### Mean nearest-neighbour distance, density, band gap and maximum atomic spin moment computed for crystals that contain rubidium

For 11 crystals that contain rubidium we calculated the mean nearest-neighbour distance, density, band gap and maximum atomic spin moment with PBE, using the unnamed code, and the results are collected in the table below. Calculated band gaps at the PBE level tend to be smaller than measured ones.

| crystal | structure | mean nearest-neighbour distance (Å) | density (g/cm³) | band gap (eV) | max. spin moment of an atom (μB) |
|---|---|---|---|---|---|
| Rb2MnS2 | Ibam | 2.8202 | 3.2 | 1.11 | 4.1 |
| RbNiCl3 | P6_3/mmc | 2.6427 | 3.2 | 1.17 | 1.5 |
| RbK2Mn2F7 | I4/mmm | 2.2803 | 3.4 | 1.57 | 4.2 |
| Rb3KNi2O4 | Amm2 | 2.1654 | 3.4 | 1.04 | 1.2 |
| Rb2NiO2 | I4/mmm | 2.1814 | 3.7 | 1.09 | 1.2 |
| RbKDy2S4 | C2/m | 2.8949 | 4.4 | 0.00 | 4.8 |
| RbKHo2S4 | C2/m | 2.8872 | 4.5 | 0.41 | 3.8 |
| RbKFe4As4 | Cmmm | 2.5665 | 5.3 | 0.00 | 0.9 |
| RbYV2O6 | P4/mmm | 2.0712 | 5.4 | 0.00 | 0.7 |
| CsRbFe4As4 | Cmmm | 2.5924 | 5.7 | 0.00 | 0.9 |
| RbBaFe4As4 | Cmmm | 2.5470 | 6.2 | 0.00 | 0.6 |

The density tends to run against the band gap, being lower for most crystals whose band gap is larger. A counterexample is RbK2Mn2F7, whose band gap (1.57 eV) is larger than that of Rb2MnS2 (1.11 eV) but whose density (3.4 g/cm³) is higher than the value for Rb2MnS2 (3.2 g/cm³). The 3 crystals that contain iron have a mean band gap of 0.00 eV, compared with 0.80 eV for the others.